# Computed minimum direct gap and volume per atom for crystals that contain gallium

Calculations with LDA, carried out in VASP, provide the minimum direct gap and volume per atom of the 8 crystals that contain gallium listed below.

```
crystal            minimum direct gap (eV)  volume per atom (Å³)
Al3Ga2Sb5 (R3m)                        0.6                  28.4
GaAlSb2 (R3m)                          0.3                  28.3
AlGa2InP4 (Pm)                         1.2                  21.0
AlGa3P4 (Cm)                           1.4                  19.8
LiGaO2 (P6_3/mmc)                      3.0                  10.5
Sc2AlGaO6 (P-6m2)                      3.5                  10.4
Ga5InN6 (P-3m1)                        0.7                   9.7
Ga2O3 (R-3c)                           3.3                   9.5
```

In general, crystals with a larger minimum direct gap have a smaller volume per atom, although the relation is not strict. The tendency is not followed by AlGa3P4 and Ga5InN6. Here AlGa3P4 has the larger minimum direct gap, 1.4 eV compared with 0.7 eV, while its volume per atom of 19.8 Å³ is larger than the value of 9.7 Å³ for Ga5InN6. The volume per atom ranges from 9.5 Å³ for Ga2O3 to 28.4 Å³ for Al3Ga2Sb5. Separating the 5 crystals that contain aluminium from the rest gives mean volumes per atom of 21.6 Å³ and 9.9 Å³, respectively.